## Change in volume per atom and distance to the site's neighbours in lanthanum-doped crystals

The table lists the change in volume per atom and distance to the site's neighbours of 10 lanthanum-doped crystals, calculated with PBEsol in the unnamed plane-wave code.

```
crystal   crystal structure                      defect  change in volume (%)  mean distance to neighbours (Å)
HfTi2VO8                 P2  La-doped, cell of 48 atoms                   2.1                            2.359
CaPbH4               Pmn2_1  La-doped, cell of 24 atoms                   2.1                            2.426
CaCu2O3                Pmmn  La-doped, cell of 48 atoms                   1.4                            2.433
CeCo2Si2             I4/mmm  La-doped, cell of 25 atoms                   1.3                            3.094
Ca5P8                  C2/m  La-doped, cell of 26 atoms                   0.4                            3.030
ThSi                   Pnma  La-doped, cell of 32 atoms                   0.2                            3.110
BaBiO3                 C2/m  La-doped, cell of 30 atoms                   0.2                            2.431
SrTiO3               I4/mcm  La-doped, cell of 40 atoms                   0.2                            2.710
ThIr2           cubic Laves  La-doped, cell of 24 atoms                   0.1                            3.197
Th5Bi3             P6_3/mcm  La-doped, cell of 32 atoms                   0.0                            3.298
```

Among the entries, the largest distance to the site's neighbours belongs to La-doped Th5Bi3, at 3.298 Å, and the smallest to La-doped HfTi2VO8, at 2.359 Å. Crystals with a larger change in volume per atom tend to have a smaller distance to the site's neighbours.

The tendency does not hold for La-doped CeCo2Si2 relative to La-doped BaBiO3: with 1.3 % against 0.2 %, La-doped CeCo2Si2 has the larger change in volume per atom, but its distance to the site's neighbours of 3.094 Å is larger than that of La-doped BaBiO3, 2.431 Å. For the 3 crystals that contain thorium, the distance to the site's neighbours averages 3.202 Å. The other crystals average 2.640 Å.